Each row is one of 14 films with (100) faces, and the columns give its minimum direct gap, ionisation energy and electron affinity as calculated with LDA using GPAW 26.7.0. The structures themselves were relaxed with PBEsol, not with the method used for the values.

| crystal | crystal structure | film | minimum direct gap (eV) | ionisation energy (eV) | electron affinity (eV) |
|---|---|---|---|---|---|
| BaZnAsF(100) | P4/nmm | 4.2 Å | 0.9 | 4.127 | 3.2 |
| GaIn2Sb3(100) | I-4m2 | 4.5 Å | 0.8 | 4.794 | 4.0 |
| Pb3Te2S(100) | I4/mmm | 4.5 Å | 1.1 | 4.849 | 3.8 |
| CsInSe3(100) | P2_1/c | 8.0 Å | 1.7 | 4.888 | 3.2 |
| LiBiTeSe(100) | Pmn2_1 | 4.4 Å | 1.2 | 5.068 | 3.9 |
| NaHS(100) | – | 11 Å, Na at the surface | 2.8 | 5.174 | 2.4 |
| ZnGeN2(100) | Pna2_1 | 8.2 Å | 1.3 | 5.912 | 4.7 |
| BaTa2O6(100) | Pbam | 6.1 Å | 3.4 | 5.976 | 3.2 |
| LiGaO2(100) | Pna2_1 | 5.4 Å | 3.4 | 6.303 | 2.9 |
| LiSbBr2F2(100) | Pmn2_1 | 3.9 Å | 3.0 | 7.005 | 4.0 |
| Al2O3(100) | C2/m | 22.9 Å | 4.6 | 7.112 | 2.8 |
| Ga2O3(100) | C2/m | 11.9 Å | 2.2 | 7.386 | 5.2 |
| SiO2(100) | rutile | 12.6 Å | 4.6 | 8.686 | 4.1 |
| MgF2(100) | rutile | 11.6 Å | 6.5 | 9.828 | 3.5 |

The minimum direct gap does not follow the electron affinity in any clear way here. The largest electron affinity in the table belongs to Ga2O3(100) (5.2 eV), the smallest to NaHS(100) (2.4 eV).